Calculated minimum direct gaps for crystals that contain zirconium

The rows hold 11 crystals that contain zirconium. Their minimum direct gaps are calculated values, obtained with r2SCAN in GPAW. All crystal structures had been relaxed with PBEsol before these calculations. Mean atomic masses follow from the formulas. They are not results of the calculations.

```
crystal           structure  minimum direct gap (eV)  mean atomic mass (u)
SrZrAl2O6               R32                    4.008                    33
ZrTiO4                P-4m2                    2.867                    34
Sr2ZrTiO6             Fm-3m                    2.961                    41
SrZrO3     cubic perovskite                    4.238                    45
BaCaZr2O6              Amm2                    4.303                    46
BaSrZr2O6              Pmm2                    4.130                    50
Ba2ZrTiO6              Amm2                    3.572                    51
BaZr2SnO6              Amm2                    3.856                    53
ZrHf3O8                C222                    4.908                    63
ZrTiPb2O6              I4mm                    2.995                    65
PbZrO3                 P4mm                    3.033                    69
```

The largest minimum direct gap belongs to ZrHf3O8 (4.908 eV), and the smallest minimum direct gap to ZrTiO4 (2.867 eV). No clear link between mean atomic mass and minimum direct gap appears here. The 4 crystals that contain titanium have a mean minimum direct gap of 3.099 eV. The others average 4.068 eV.